This table lists elastic constant C44, volume per atom, elastic constant C12 and minimum optical phonon frequency for 14 crystals of space group Fd-3m, all calculated with PET-OMAD-S in UPET 0.3.1.

```
crystal	C44 (GPa)	volume per atom (Å³)	C12 (GPa)	min. optical phonon at Γ (cm⁻¹)
CsW2S6	44.95	26.7	37.23	-156
SnS2	36.71	22.9	27.30	59
ZrS2	34.77	22.6	29.71	57
HfS2	36.36	22.1	30.40	48
Ge3As4	22.74	22.1	62.23	-38
LiCd	35.67	18.0	38.01	120
CsW2N6	38.19	16.9	70.59	-141
TaW	70.08	16.5	192.15	150
NbW	62.24	16.5	167.68	157
LiAl	51.08	15.8	36.21	270
LiGa	42.51	14.6	36.91	171
VW	59.56	14.4	182.17	182
LiZn	48.25	13.9	39.35	148
Ni3N4	63.89	8.7	281.93	200
```

The largest volume per atom in the table belongs to CsW2S6, at 26.7 Å³, and the smallest to Ni3N4, at 8.7 Å³. Crystals with a higher minimum optical phonon frequency mostly have a smaller volume per atom. One exception is SnS2 against CsW2N6: SnS2 has the higher minimum optical phonon frequency (59 cm⁻¹ versus -141 cm⁻¹), but its volume per atom is larger, 22.9 Å³ versus 16.9 Å³. Look for minus signs in the phonon column. A negative value here stands for an imaginary frequency, and that tells us the structure is not stable as it is.